Listed below are effective hole mass and lattice parameter a of 9 crystals of space group Fm-3m that contain oxygen. All values were calculated with PBEsol using VASP.

<table>
<tr><th>crystal</th><th>hole mass (mₑ)</th><th>a (Å)</th></tr>
<tr><td>LaYSc2O6</td><td>0.69</td><td>8.005</td></tr>
<tr><td>TaPb2BiO6</td><td>0.32</td><td>8.502</td></tr>
<tr><td>LaTaPb2O6</td><td>0.52</td><td>8.580</td></tr>
<tr><td>LaPb2PO6</td><td>0.44</td><td>8.078</td></tr>
<tr><td>TaAlSn2O6</td><td>0.35</td><td>7.789</td></tr>
<tr><td>LiRePb2O6</td><td>0.45</td><td>7.890</td></tr>
<tr><td>TaCoSn2O6</td><td>1.04</td><td>7.742</td></tr>
<tr><td>Zr3SnO4F6</td><td>0.82</td><td>10.872</td></tr>
<tr><td>LuScAl2O6</td><td>0.66</td><td>7.250</td></tr>
</table>

The table shows no clear tendency connecting lattice parameter a with effective hole mass.